# Calculated volumes per atom for crystals that contain oxygen

For 9 crystals that contain oxygen, I give the volumes per atom below. These are calculated values, obtained with CHGNet 0.3.0 as implemented in the chgnet package. The mean atomic mass is not a calculated result. It follows directly from the formula.

```
crystal	volume per atom (Å³)	mean atomic mass (u)
CaBi2O4 (Cmcm)	15.9	75
GaAgO2 (R-3m)	12.6	52
LaCuMo2O6 (P4/mmm)	13.1	49
Hf2TiVO8 (P2)	12.9	49
GdY3Cu2O8 (Amm2)	12.7	49
MgZnO2 (P-6m2)	11.6	30
SrCaAl2O6 (P4/mmm)	10.9	28
Li4NbO4 (I4/m)	11.1	21
Li2MnO2 (P-3m1)	9.6	20
```

The volume per atom is largest for CaBi2O4 and smallest for Li2MnO2, at 15.9 Å³ and 9.6 Å³ respectively. Crystals with a larger volume per atom mostly have a higher mean atomic mass as well, though not in every case. I note an exception in LaCuMo2O6 and GaAgO2. The volume per atom is 13.1 Å³ for LaCuMo2O6 and 12.6 Å³ for GaAgO2, and the mean atomic mass is 49 u and 52 u, so the mean atomic mass of LaCuMo2O6 is lower.